**Change in volume per atom and distance to the site's neighbours for point defects in crystals that contain selenium**

For 10 point defects in crystals that contain selenium we ran PBE calculations in GPAW. The table shows the resulting change in volume per atom and distance to the site's neighbours.

| crystal | crystal structure | defect | change in volume (%) | mean distance to neighbours (Å) |
|---|---|---|---|---|
| CaY2Se4 | spinel | Hf-doped, cell of 28 atoms | −1.77 | 2.73 |
| ZrCrAgSe4 | P2/m | Mg-doped, cell of 28 atoms | 0.11 | 2.76 |
| ZnAl2Se4 | Ama2 | 12.5% As | 1.24 | 2.48 |
| Cd5HgTe4Se2 | P3m1 | Bi-doped, cell of 36 atoms | 1.36 | 2.88 |
| FeTeSe | Pmn2_1 | 25% Mn | 1.33 | 2.50 |
| GaAgSe2 | I-42d | 12.5% Cd | 1.73 | 2.71 |
| Sr2SeS | P4/nmm | 25% Sb | 3.16 | 3.21 |
| PbSe | rock salt | 12.5% Ag | −4.17 | 2.98 |
| Li2Se | antifluorite | 6.25% Zn, +0.5% biaxial strain in the (110) plane | 0.99 | 2.65 |
| Cd4Te3Se | P-43m | 16.7% Bi | 0.90 | 2.87 |

- The largest distance to the site's neighbours in the table belongs to Sr2SeS with 25% Sb (3.21 Å). The smallest distance to the site's neighbours belongs to ZnAl2Se4 with 12.5% As (2.48 Å).
- We do not see any clear link between distance to the site's neighbours and change in volume per atom for these crystals.
- Compare Hf-doped CaY2Se4 and GaAgSe2 with 12.5% Cd. Their distance to the site's neighbours is close (2.73 Å versus 2.71 Å), while their change in volume per atom is not (−1.77 % versus 1.73 %).